## Crystals of space group P3m1: minimum direct gaps

Table contents: minimum direct gaps of 8 crystals of space group P3m1, from HSEsol calculations performed with VASP. Structural relaxation was performed with r2SCAN before the property calculations. The mean atomic mass is not a calculated quantity. It follows directly from the chemical formula.

| crystal | minimum direct gap (eV) | mean atomic mass (u) |
|---|---|---|
| Al5BN6 | 5.525 | 19 |
| Al2GaB3N6 | 5.154 | 20 |
| GeC | 4.241 | 42 |
| MgZn2SeS2 | 2.700 | 50 |
| Al2GaB3P6 | 1.578 | 28 |
| Sc3In4BN8 | 1.318 | 45 |
| Si5Sn | 1.028 | 43 |
| Al2GaB3As6 | 0.879 | 50 |

In most cases the mean atomic mass is lower where the minimum direct gap is larger. For MgZn2SeS2 and Si5Sn the trend does not hold: MgZn2SeS2 has the larger minimum direct gap (2.700 eV, 1.028 eV for Si5Sn), and its mean atomic mass of 50 u is higher than the 43 u of Si5Sn. The 3 crystals that contain nitrogen have a mean minimum direct gap of 3.999 eV, against 2.085 eV for the remainder.